Films that contain arsenic: work function and density of states near the Fermi level

Listed here are 8 films that contain arsenic with their work function and density of states near the Fermi level, all calculated at the WC level using GPAW 26.7.0. Before the calculations, the structures were relaxed using r2SCAN.

| crystal | crystal structure | film | work function (eV) | DOS within 0.2 eV of the Fermi level (states/eV per atom) |
|---|---|---|---|---|
| YAs(001) | rock salt | 23.0 Å | 4.1 | 0.105 |
| CuAsS(010) | Pnma | 3.8 Å | 5.0 | 0.161 |
| Nb4As3P(010) | Cm | 5.1 Å | 4.4 | 0.794 |
| VCrAs2(010) | Pmc2_1 | 18.5 Å | 3.5 | 0.710 |
| SnAs(110) | rock salt | 16.2 Å | 4.6 | 0.428 |
| BaRu2As2(101) | I4/mmm | 11.8 Å | 4.2 | 0.658 |
| NiAs2(001) | Pnnm | 8.9 Å | 4.9 | 0.499 |
| MoAs2(110) | C2/m | 6.1 Å | 4.8 | 0.719 |

The values give no clear sign that density of states near the Fermi level and work function are connected in this set. For VCrAs2(010) and MoAs2(110) the density of states near the Fermi level is almost equal (0.710 states/eV per atom, 0.719 states/eV per atom), whereas the work function is 3.5 eV for one and 4.8 eV for the other.